Listed below are the distance to the site's neighbours, gap between filled and empty levels and maximum atomic spin moment of 9 point defects in crystals that contain magnesium, as calculated using PBEsol and the unnamed code.

```
crystal,crystal structure,defect,mean distance to neighbours (Å),gap between filled and empty levels (eV),max. spin moment of an atom (μB)
MgPbO3,R3c,12.5% Ag,2.24,0.0,0.45
MgF2,P4_2/mnm,"In-doped, cell of 24 atoms",2.24,0.0,0.16
MgO2,Pa-3,"Sc-doped, cell of 48 atoms",2.11,0.0,0.12
MgCN2,R-3m,"Se-doped, cell of 64 atoms",1.72,0.0,0.15
MgZnSi2O6,R3,"Sb-doped, cell of 40 atoms",2.08,0.0,0.13
MgTiO3,–,"Cl-doped, sheet, cell of 30 atoms",2.76,0.4,0.28
MgO,rock salt,3.7% Au,2.26,0.5,0.46
Mg2TiO4,spinel,12.5% Cl,2.42,0.5,0.34
BaMgF4,Cmc2_1,"Cu-doped, cell of 24 atoms",2.04,0.6,0.73
```

The largest maximum atomic spin moment in the table is that of Cu-doped BaMgF4, at 0.73 μB, whereas Sc-doped MgO2, at 0.12 μB, has the smallest. In general, a larger maximum atomic spin moment is accompanied by a larger gap between filled and empty levels. Not all crystals follow this pattern. The maximum atomic spin moment is larger for MgPbO3 with 12.5% Ag (0.45 μB) than for Cl-doped MgTiO3 (0.28 μB), whereas the gap between filled and empty levels of MgPbO3 with 12.5% Ag (0.0 eV) is smaller than that of Cl-doped MgTiO3 (0.4 eV).